The table lists the volume per atom, density and effective electron mass of 9 crystals that contain phosphorus, as calculated with PBE in VASP 6.6.1.

| crystal | structure | volume per atom (Å³) | density (g/cm³) | electron mass (mₑ) |
|---|---|---|---|---|
| Al4P3N | R3m | 18.13 | 2.5 | 0.182 |
| Al12SbAsP10 | Amm2 | 21.73 | 2.6 | 0.306 |
| Al2B3P5 | C2 | 14.95 | 2.7 | 0.354 |
| InPS4 | I-4 | 26.07 | 2.9 | 0.422 |
| NaSnP | P6_3mc | 26.14 | 3.7 | 0.279 |
| CaZnPI | R3m | 29.09 | 3.8 | 0.514 |
| GaCuPCl | I2_12_12_1 | 21.94 | 3.8 | 0.187 |
| Al4In3As3P4 | R3m | 24.29 | 3.9 | 0.090 |
| Y3ZnTlAs2P2 | Cmm2 | 31.48 | 4.4 | 0.724 |

Of all crystals in the table, Al4P3N has the lowest density (2.5 g/cm³) and Y3ZnTlAs2P2 the highest (4.4 g/cm³). In general, the density is higher where the volume per atom is larger. An exception is found for InPS4 and GaCuPCl: the volume per atom of InPS4 is larger (26.07 Å³ against 21.94 Å³), yet its density is lower (2.9 g/cm³ against 3.8 g/cm³). Density is obtained as the mean atomic mass divided by the volume per atom. With the mass in u and the volume in Å³, the quotient is multiplied by 1.6605 to give g/cm³. The 4 crystals that contain aluminium have a mean density of 2.9 g/cm³, the others one of 3.7 g/cm³.